# Calculated volume per atom and density of crystals of space group C2/c

This memo covers 12 crystals of space group C2/c. Their volume per atom and density were calculated with UPET 0.3.1 using PET-OMat-S, and the results are tabulated below.

| crystal | volume per atom (Å³) | density (g/cm³) |
|---|---|---|
| CoRu2 | 12.698 | 11.380 |
| HfNb2CN2 | 11.487 | 9.741 |
| ScCuW2O8 | 11.917 | 7.016 |
| SbO2 | 13.449 | 6.328 |
| TaPO5 | 13.410 | 5.164 |
| ZrMo2O8 | 13.549 | 4.580 |
| SmB3O6 | 10.187 | 4.544 |
| Cr2F5 | 13.705 | 3.444 |
| Li5HfP3 | 17.581 | 3.212 |
| Li5ZrP3 | 17.811 | 2.267 |
| Li5GeP3 | 16.692 | 2.213 |
| Li5TiP3 | 16.568 | 1.954 |

On the whole, crystals with a larger volume per atom have a lower density. This does not hold for every pair. CoRu2 has the larger volume per atom (12.698 Å³ against 10.187 Å³ for SmB3O6), yet its density is higher: 11.380 g/cm³ against 4.544 g/cm³.

Mean atomic mass accounts for the difference. At 87.02 u, the atoms of CoRu2 are heavier on average than those of SmB3O6 at 27.88 u, so CoRu2 is denser even with its larger volume per atom. At the top of the range for volume per atom is Li5ZrP3, with 17.811 Å³. At the bottom is SmB3O6, with 10.187 Å³.